This table holds the work function and density of states near the Fermi level that I calculated for 17 films that contain boron. The calculations were done with PBE in SIESTA. I took the crystal structures from a previous relaxation with PBEsol.

<table>
<tr><th>crystal</th><th>crystal structure</th><th>film</th><th>work function (eV)</th><th>DOS within 0.2 eV of the Fermi level (states/eV per atom)</th></tr>
<tr><td>AlB2(11-20)</td><td>P6/mmm</td><td>6.0 Å</td><td>4.8</td><td>0.233</td></tr>
<tr><td>NiB(001)</td><td>Cmcm</td><td>5.9 Å</td><td>5.1</td><td>0.322</td></tr>
<tr><td>ReB2(10-10)</td><td>P6_3/mmc</td><td>5.0 Å</td><td>4.6</td><td>0.326</td></tr>
<tr><td>HfTi3B2C2(100)</td><td>–</td><td>9 Å, Hf at the surface</td><td>2.6</td><td>0.380</td></tr>
<tr><td>LaNiBP(100)</td><td>P4/nmm</td><td>8.1 Å</td><td>3.2</td><td>0.421</td></tr>
<tr><td>Sc3Zr2B10(11-20)</td><td>–</td><td>8 Å, Zr at the surface</td><td>3.6</td><td>0.458</td></tr>
<tr><td>Nb3B2(100)</td><td>P4/mbm</td><td>9.2 Å</td><td>3.5</td><td>0.501</td></tr>
<tr><td>YNi2B2C(100)</td><td>I4/mmm</td><td>5.3 Å</td><td>3.8</td><td>0.507</td></tr>
<tr><td>CoB(010)</td><td>–</td><td>11 Å, B at the surface</td><td>4.8</td><td>0.534</td></tr>
<tr><td>Fe3Co2Ni5B10(010)</td><td>–</td><td>7 Å, Co at the surface</td><td>4.7</td><td>0.534</td></tr>
<tr><td>FeNiB2(010)</td><td>–</td><td>7 Å, Fe at the surface</td><td>4.5</td><td>0.546</td></tr>
<tr><td>FeCoB2(100)</td><td>Pmn2_1</td><td>9.0 Å</td><td>4.8</td><td>0.584</td></tr>
<tr><td>Ta9Ga4B2(100)</td><td>–</td><td>10 Å, B at the surface</td><td>3.8</td><td>0.678</td></tr>
<tr><td>Co3B2P(010)</td><td>–</td><td>11 Å, P at the surface</td><td>5.1</td><td>0.758</td></tr>
<tr><td>TiB(001)</td><td>Pnma</td><td>4.5 Å</td><td>3.4</td><td>1.020</td></tr>
<tr><td>CoNiB(010)</td><td>Ima2</td><td>4.9 Å</td><td>3.9</td><td>1.050</td></tr>
<tr><td>Co2B(101)</td><td>I4/mcm</td><td>4.8 Å</td><td>4.5</td><td>1.244</td></tr>
</table>

I see no clear relation between the work function and the density of states near the Fermi level in this table. The highest density of states near the Fermi level in the table belongs to Co2B(101) (1.244 states/eV per atom), the lowest to AlB2(11-20) (0.233 states/eV per atom). Averaged over the 6 crystals that contain cobalt, the density of states near the Fermi level is 0.784 states/eV per atom, against 0.490 states/eV per atom for the remaining ones.